For 11 point defects in crystals that contain zinc, gap between filled and empty levels and outward shift of the neighbours were calculated with PBEsol using the unnamed code. The results are given below.

```
crystal      crystal structure                                             defect  gap between filled and empty levels (eV)  mean outward shift of neighbours (Å)
KLaZnH6                   P3m1                       La vacancy, cell of 53 atoms                                     0.000                                  0.27
ZnCd5Hg2Se8                 Cm         Cd vacancy (site 2 of 5), cell of 31 atoms                                     0.000                                 -0.23
SrZnSbF                 P4/nmm                       Sr vacancy, cell of 31 atoms                                     0.000                                  0.26
Zn3CdHg3Te7                R3m  Zn-on-Hg antisite (site 2 of 3), cell of 42 atoms                                     0.047                                 -0.15
ZnCd5Te5S                 P3m1   S-on-Te antisite (site 2 of 5), cell of 36 atoms                                     0.159                                 -0.23
Zn2CdHg2Te5               Imm2        Te vacancy (next to 4 Zn), cell of 29 atoms                                     0.608                                 -0.07
Zn3CdO4                   P3m1          O vacancy (site 3 of 4), cell of 31 atoms                                     0.867                                 -0.15
Zn2CdTe2S                   Cm                        S vacancy, cell of 35 atoms                                     1.057                                 -0.04
ZnBe2Cd3Te6                 P1  Zn-on-Cd antisite (site 1 of 3), cell of 36 atoms                                     1.366                                 -0.14
Mg2Zn3S5                   R3m  Mg-on-Zn antisite (site 3 of 3), cell of 30 atoms                                     2.439                                  0.09
MgZnO2                    R-3m                Mg-on-Zn antisite, cell of 64 atoms                                     2.654                                 -0.02
```

Mean outward shift of the neighbours: -0.14 Å for the 7 crystals that contain cadmium, 0.15 Å for the remaining crystals. From these data, no systematic connection between gap between filled and empty levels and outward shift of the neighbours can be stated.